For 6 crystals that contain germanium, we collect here the density and volume per atom as obtained from PET-OMAD-S calculations carried out in UPET 0.3.1.

```
crystal   structure  density (g/cm³)  volume per atom (Å³)
SrGeSb           R3              5.2                  30.2
SiGe6Sn         R3m              5.1                  23.9
GeO2           C2/c              3.7                  15.9
Si5Ge2Sn         Cm              3.8                  22.2
TiGe3O8        C2/m              5.6                   9.7
Si2GeSn        Pmma              4.3                  23.8
```

Among these crystals, SrGeSb has the largest volume per atom, at 30.2 Å³, while TiGe3O8 has the smallest, at 9.7 Å³. The volume per atom does not follow the density in any recognizable way across these crystals. Density follows directly from two quantities: the mean atomic mass and the volume per atom. Dividing the first, in u, by the second, in Å³, and multiplying by 1.6605 yields g/cm³.